For 7 point defects in crystals that contain barium, the table gives the gap between filled and empty levels and maximum atomic spin moment as calculated with LAK. The calculations were run in VASP. The crystal structures used here were relaxed beforehand with PBEsol.

| crystal | crystal structure | defect | gap between filled and empty levels (eV) | max. spin moment of an atom (μB) |
|---|---|---|---|---|
| BaSnO3 | cubic perovskite | 25% Fe | 0.00 | 3.657 |
| BaSrTi2O6 | Cm | Fe-doped, cell of 30 atoms | 0.00 | 3.476 |
| Ba2SrSn3O9 | P4/mmm | Fe-doped, cell of 30 atoms | 0.00 | 3.589 |
| Ba2TaAlO6 | Fm-3m | Ta vacancy, cell of 39 atoms | 0.00 | 0.475 |
| BaSrZrTiO6 | F-43m | 16.7% N | 0.06 | 0.569 |
| Ba2SiO4 | Pnma | La-doped, cell of 28 atoms | 0.67 | 0.430 |
| BaSi6N8 | Imm2 | 12.5% C | 1.22 | 0.367 |

The gap between filled and empty levels mostly runs against the maximum atomic spin moment, so that a larger maximum atomic spin moment tends to come with a smaller gap between filled and empty levels. This does not hold for BaSrZrTiO6 with 16.7% N and the Ta vacancy in Ba2TaAlO6. Although BaSrZrTiO6 with 16.7% N has the larger maximum atomic spin moment of the two (0.569 μB against 0.475 μB), its gap between filled and empty levels is larger, at 0.06 eV against 0.00 eV. The largest maximum atomic spin moment in the table belongs to BaSnO3 with 25% Fe (3.657 μB), and the smallest to BaSi6N8 with 12.5% C (0.367 μB).